Results for point defects in crystals that contain arsenic: outward shift of the neighbours and maximum shift of a host atom

For each of 10 point defects in crystals that contain arsenic, the outward shift of the neighbours and maximum shift of a host atom were calculated with GFN1-xTB using tblite and are given in the table below.

| crystal | crystal structure | defect | mean outward shift of neighbours (Å) | max. shift of a host atom (Å) |
|---|---|---|---|---|
| Ga4SbAs3 | R3m | As vacancy (site 1 of 3), cell of 31 atoms | −0.48 | 1.37 |
| Ga3InAs4 | Amm2 | In vacancy, cell of 31 atoms | −0.40 | 0.54 |
| AlGa3As3P | R3m | P vacancy, cell of 31 atoms | −0.34 | 0.84 |
| AlGa4As5 | R3m | As vacancy (site 2 of 5), cell of 29 atoms | −0.34 | 0.78 |
| AlAs | wurtzite | Al vacancy, cell of 47 atoms | −0.23 | 0.23 |
| AlGa2As3 | Imm2 | Ga vacancy, cell of 29 atoms | −0.18 | 0.20 |
| Al2Ga3As5 | R3m | Al vacancy (site 2 of 2), cell of 39 atoms | −0.11 | 0.18 |
| Al2Ga3As3P2 | R3m | As-on-P antisite (next to 3 Al and 1 Ga), cell of 30 atoms | 0.05 | 0.06 |
| Al5AsP4 | R3m | P-on-Al antisite (site 2 of 5), cell of 70 atoms | 0.12 | 0.30 |
| AlGaAsP | Pmm2 | As-on-Al antisite (site 3 of 3), cell of 24 atoms | 0.18 | 0.23 |

The As vacancy in Ga4SbAs3 has the largest maximum shift of a host atom in the table, 1.37 Å, and the As-on-P antisite in Al2Ga3As3P2 the smallest, 0.06 Å. As a rule, the outward shift of the neighbours is smaller for the crystals whose maximum shift of a host atom is larger. The tendency does not hold for the P-on-Al antisite in Al5AsP4 and the Ga vacancy in AlGa2As3. Although the P-on-Al antisite in Al5AsP4 has the larger maximum shift of a host atom, 0.30 Å against 0.20 Å, its outward shift of the neighbours of 0.12 Å is larger than the −0.18 Å of the Ga vacancy in AlGa2As3.